Computed minimum direct gap and ionisation energy of films with (10-10) faces that contain chlorine

The table lists 11 films with (10-10) faces that contain chlorine together with their minimum direct gap and ionisation energy. All values were calculated with HSE06@PBE in GPAW. The atomic positions and cell shapes had already been relaxed with PBEsol. The present calculations start from those structures.

| crystal | crystal structure | film | minimum direct gap (eV) | ionisation energy (eV) |
|---|---|---|---|---|
| AgCl(10-10) | wurtzite | 7.3 Å | 2.820 | 7.232 |
| Li2HCl(10-10) | R-3m | 4.8 Å | 4.839 | 6.441 |
| Ba3Cl5F(10-10) | – | 14 Å, F at the surface | 6.234 | 7.806 |
| Sr2MgH5Cl(10-10) | – | 9 Å, Cl at the surface | 3.324 | 4.677 |
| Ba3BrCl5(10-10) | – | 14 Å, Br at the surface | 5.797 | 7.790 |
| Cs5RbCl6(10-10) | P-3m1 | 12.6 Å | 4.538 | 6.384 |
| Ba3ICl5(10-10) | – | 14 Å, I at the surface | 4.644 | 7.066 |
| KTlCl2(10-10) | P-3m1 | 11.2 Å | 4.593 | 6.766 |
| BaCl2(10-10) | P-62m | 20.8 Å | 5.932 | 7.808 |
| CsRbCl2(10-10) | P-3m1 | 8.0 Å | 5.873 | 7.272 |
| LiAgCl2(10-10) | R-3m | 4.3 Å | 2.966 | 6.337 |

Compare the columns for ionisation energy and minimum direct gap. Where the ionisation energy is higher, the minimum direct gap is mostly larger too. The tendency does not hold everywhere. Take AgCl(10-10) and Li2HCl(10-10). The ionisation energy of AgCl(10-10) is 7.232 eV and that of Li2HCl(10-10) is 6.441 eV, so AgCl(10-10) has the higher ionisation energy. Even so, the minimum direct gap of AgCl(10-10) is smaller than that of Li2HCl(10-10), 2.820 eV compared with 4.839 eV. The ionisation energy alone does not fix the minimum direct gap. Cs5RbCl6(10-10) and LiAgCl2(10-10) have a similar ionisation energy, 6.384 eV and 6.337 eV, and still a clearly different minimum direct gap, 4.538 eV and 2.966 eV.